Below are the effective electron mass and band gap of 7 crystals that contain antimony. They were calculated with rSCAN. The program was GPAW. All structures had already been relaxed with PBE. This is a different method from the one used for the values. The column for mean atomic mass needs no calculation. It is taken from the chemical formula.

```
crystal    structure  electron mass (mₑ)  mean atomic mass (u)  band gap (eV)
Tl3SbS3          R3m               0.407                   119            1.8
Tl3SbO3          R3m               0.576                   112            1.5
Al2SbAs       Pmn2_1               0.360                    63            1.2
Al2SbAs        P-4m2               0.155                    63            1.0
AlGaSbP         Pmm2               0.161                    62            0.5
Al3SbAs2        Imm2               0.338                    59            1.4
Al4Sb2AsP         Pm               0.350                    57            1.0
```

Among these crystals, the effective electron mass is largest for Tl3SbO3 (0.576 mₑ). It is smallest for Al2SbAs (P-4m2) (0.155 mₑ). In most cases, the crystal with the larger band gap also has the larger effective electron mass. Tl3SbS3 and Tl3SbO3 go against this tendency. The band gap of Tl3SbS3 is larger, at 1.8 eV against 1.5 eV. Yet its effective electron mass is smaller, at 0.407 mₑ against 0.576 mₑ.